The table below lists the surface energy and mean nearest-neighbour distance of 10 films with (001) faces. I calculated all values with MACE-MPA-0 in MACE.

| crystal | crystal structure | film | surface energy (J/m²) | mean nearest-neighbour distance (Å) |
|---|---|---|---|---|
| KI(001) | rock salt | 10.8 Å | 0.1 | 3.5736 |
| Hg(001) | bcc | 9.4 Å | 0.1 | 3.4501 |
| BaZrS3(001) | Pnma | 3.5 Å | 0.7 | 2.5915 |
| MoP4(001) | C2/c | 8.1 Å | 0.9 | 2.2315 |
| AlPO4(001) | P2_1 | 4.5 Å | 0.5 | 1.5790 |
| PbTe(001) | rock salt | 16.4 Å | 0.2 | 3.1683 |
| KSbS2(001) | C2/c | 11.9 Å | 0.1 | 2.6298 |
| Fe(001) | bcc | 5.7 Å | 2.5 | 2.4708 |
| NiSi(001) | Pnma | 8.3 Å | 1.9 | 2.2841 |
| TiNiSi(001) | P4/nmm | 6.2 Å | 1.9 | 2.4319 |

The mean nearest-neighbour distance ranges from 1.5790 Å for AlPO4(001) up to 3.5736 Å for KI(001). Crystals with a higher surface energy mostly have a smaller mean nearest-neighbour distance. One counterexample is Fe(001) compared with AlPO4(001). Its surface energy is higher (2.5 J/m² versus 0.5 J/m²), while its mean nearest-neighbour distance is larger (2.4708 Å versus 1.5790 Å).